### Calculated surface energy, mean nearest-neighbour distance and minimum direct gap for a set of films that contain silver

Below are PBEsol values of surface energy, mean nearest-neighbour distance and minimum direct gap for 10 films that contain silver, obtained with Quantum ESPRESSO.

| crystal | crystal structure | film | surface energy (J/m²) | mean nearest-neighbour distance (Å) | minimum direct gap (eV) |
|---|---|---|---|---|---|
| NaAgCl2(110) | P4/mmm | 5.5 Å | 0.166 | 2.690 | 2.701 |
| RhAgO2(10-10) | P6_3/mmc | 5.3 Å | 1.115 | 2.013 | 0.266 |
| AgInTe2(11-20) | R3m | 4.6 Å | 0.208 | 2.712 | 1.591 |
| Ag2CO3(001) | P2_1/m | 4.9 Å | 0.404 | 1.550 | 1.944 |
| Li2AgCl3(010) | Immm | 7.9 Å | 0.178 | 2.525 | 3.113 |
| LaAgO2(11-20) | R-3m | 7.6 Å | 0.718 | 2.078 | 2.791 |
| Ag2O(111) | Pn-3m | 10.9 Å | 0.597 | 2.041 | 0.389 |
| Li2Ag2BrCl3(11-20) | R3m | 3.8 Å | 0.119 | 2.367 | 3.038 |
| NaAgO(110) | half-Heusler | 3.9 Å | 0.350 | 2.095 | 1.727 |
| Hf2AgN3(11-20) | R-3m | 9.8 Å | 1.881 | 2.042 | 1.706 |

Surface energy and mean nearest-neighbour distance tend to move in opposite directions across the table. One departure: AgInTe2(11-20) exceeds Li2Ag2BrCl3(11-20) in surface energy (0.208 J/m² against 0.119 J/m²), while its mean nearest-neighbour distance of 2.712 Å is larger than the 2.367 Å of Li2Ag2BrCl3(11-20).